**Calculated refractive index and band gap for crystals of space group P-43m**

We calculated refractive index and band gap for 6 crystals of space group P-43m with PBE, running Quantum ESPRESSO. The values follow. The structures used here had been relaxed with PBEsol. Unlike the other columns, mean atomic mass is taken from the formula, not calculated. The band gaps from PBE usually fall short of measured ones.

```
crystal   long-wavelength refractive index  band gap (eV)  mean atomic mass (u)
Al3BN4                                2.20            3.4                    18
GaAl3N4                               2.20            3.4                    26
Li3NbS4                               1.76            2.8                    30
Al4As3P                               3.01            1.3                    45
NbCu3Te4                              3.28            0.9                    99
NbCu3Se4                              2.79            1.4                    75
```

Mean atomic mass and band gap tend to move in opposite directions in this table. The tendency fails for NbCu3Se4 and Al4As3P: mean atomic mass 75 u against 45 u, band gap 1.4 eV against 1.3 eV. The crystal with the higher mean atomic mass, NbCu3Se4, has the larger band gap.